# Table of volume per atom, formation energy and density of states near the Fermi level for crystals of four elements

The table below covers 16 crystals of four elements. Its columns give the volume per atom, formation energy and density of states near the Fermi level. None of these values was measured. They come from PBE+D3(BJ) calculations in VASP.

| crystal | structure | volume per atom (Å³) | formation energy (eV/atom) | DOS within 0.2 eV of the Fermi level (states/eV per atom) |
|---|---|---|---|---|
| InBBiN | Cm | 18.9 | 0.3935 | 0.34 |
| CuC2S2N2 | P-1 | 16.8 | 0.2292 | 0.24 |
| NbMoN2Cl2 | P-6m2 | 14.6 | −0.1600 | 0.83 |
| ZnCdSn2O4 | Pmm2 | 17.0 | −1.0772 | 0.11 |
| Ti2VSe4S2 | C2/m | 19.0 | −1.0544 | 0.51 |
| ScSbTe2Se2 | P-6m2 | 26.7 | −0.5503 | 0.64 |
| Cd2BiPTe6 | P31m | 29.6 | −0.0348 | 0.46 |
| ScTaSb2Cl2 | P2/m | 22.9 | −0.6691 | 0.50 |
| ScIn2AsP2 | P-6m2 | 27.2 | −0.1974 | 0.12 |
| Ni3P3TeCl3 | R3 | 19.6 | −0.2206 | 0.65 |
| VSbP2I2 | P-6m2 | 24.9 | −0.1598 | 0.57 |
| GaAgSeO | Pmm2 | 19.4 | −0.3534 | 0.28 |
| ZnCdSn2O4 | P4/mmm | 14.1 | −0.9501 | 0.19 |
| TiZnPbS4 | R3m | 22.3 | −0.8073 | 0.47 |
| Ta2NbTe4Se2 | Cm | 23.7 | −0.5421 | 0.35 |
| TiReSe2S2 | R3m | 18.6 | −0.7153 | 0.69 |

Sort the crystals by the formation energy, and the volume per atom shows no clear pattern. The formation energy spans a range from −1.0772 eV/atom for ZnCdSn2O4 (Pmm2) to 0.3935 eV/atom for InBBiN.